**On the maximum gap near the Fermi level and distance to the site's neighbours of point defects in crystals that contain indium**

Calculations with PBEsol in the unnamed plane-wave code yield the maximum gap near the Fermi level and distance to the site's neighbours of 11 point defects in crystals that contain indium, which the table collects.

```
crystal     crystal structure                                                                defect  max. gap near the Fermi level (eV)  mean distance to neighbours (Å)
InAgO2                   R-3m                                            Pb-doped, cell of 28 atoms                                 0.6                           2.2731
ZnIn2Se4                  I-4     Sn-doped, −1% biaxial strain in the (001) plane, cell of 35 atoms                                 0.7                           2.6913
Al2In5P7                  R3m                                            Hg-doped, cell of 42 atoms                                 0.9                           2.5562
AlGa2In3P6               P31m                                            Si-doped, cell of 36 atoms                                 1.1                           2.2810
MgInAg2F7                Imma                                            Hg-doped, cell of 44 atoms                                 1.2                           2.3217
ScInCdO4                  R3m                                             F-doped, cell of 28 atoms                                 1.2                           2.0695
ScInN2                   R-3m  Ti-doped, +1.6% biaxial strain in the (0001) plane, cell of 28 atoms                                 1.3                           2.2026
InPS4                      C2  As-doped, +0.75% biaxial strain in the (100) plane, cell of 30 atoms                                 2.0                           2.1851
Li2ScInO4               I-4m2                                            Zn-doped, cell of 32 atoms                                 2.3                           2.1223
TaInO4                   P2/c                                                               12.5% H                                 3.0                           2.0947
Al3InO6                    R3                                            Zr-doped, cell of 40 atoms                                 3.2                           2.0780
```

Crystals with a larger distance to the site's neighbours tend to have a smaller maximum gap near the Fermi level, though not without exception. Zn-doped Li2ScInO4 and F-doped ScInCdO4 depart from this pattern. The distance to the site's neighbours is larger for Zn-doped Li2ScInO4 (2.1223 Å) than for F-doped ScInCdO4 (2.0695 Å), yet the maximum gap near the Fermi level of Zn-doped Li2ScInO4, at 2.3 eV, is larger than the 1.2 eV found for F-doped ScInCdO4.

The comparison of Hg-doped Al2In5P7 with Pb-doped InAgO2 gives one more exception. The distance to the site's neighbours is larger for Hg-doped Al2In5P7 (2.5562 Å) than for Pb-doped InAgO2 (2.2731 Å), whereas Hg-doped Al2In5P7's maximum gap near the Fermi level of 0.9 eV is larger than the 0.6 eV found for Pb-doped InAgO2. For F-doped ScInCdO4 and Zr-doped Al3InO6, the distance to the site's neighbours is almost the same (2.0695 Å and 2.0780 Å), while the maximum gap near the Fermi level is 1.2 eV for the first and 3.2 eV for the second.